**Calculated lattice parameter b, Debye temperature and lattice parameter a for crystals of space group P2/m that contain oxygen**

This log entry collects the lattice parameter b, Debye temperature and lattice parameter a of 10 crystals of space group P2/m that contain oxygen, calculated at the PBEsol level in VASP. Whether every crystal listed here can actually be made is not settled by calculations like these, and some are known only on paper.

| crystal | b (Å) | elastic Debye temperature (K) | a (Å) |
|---|---|---|---|
| KYSO | 3.7054 | 394.13 | 6.42 |
| GaInCu2O4 | 3.1361 | 395.85 | 5.47 |
| AlInCu2O4 | 3.0604 | 448.76 | 5.41 |
| Mg4ZnCdO6 | 3.0429 | 630.56 | 5.29 |
| Li2GaInO4 | 3.0464 | 521.64 | 5.22 |
| AlGaCu2O4 | 2.9103 | 536.39 | 5.05 |
| Hf2GeSnO8 | 3.1289 | 526.58 | 4.71 |
| HfGeSn2O8 | 3.1398 | 540.48 | 4.69 |
| PtSnO4 | 3.2031 | 462.82 | 4.60 |
| SiGe2SnO8 | 2.9237 | 717.32 | 4.42 |

Sorting by lattice parameter a roughly reverses the order by Debye temperature, with a larger lattice parameter a usually meaning a lower Debye temperature. Not every pair follows the tendency. The lattice parameter a of Mg4ZnCdO6 is larger than that of PtSnO4 (5.29 Å versus 4.60 Å), while its Debye temperature of 630.56 K is higher than the 462.82 K of PtSnO4. Mean Debye temperature: 594.79 K for the 3 crystals that contain germanium, 484.31 K for all others.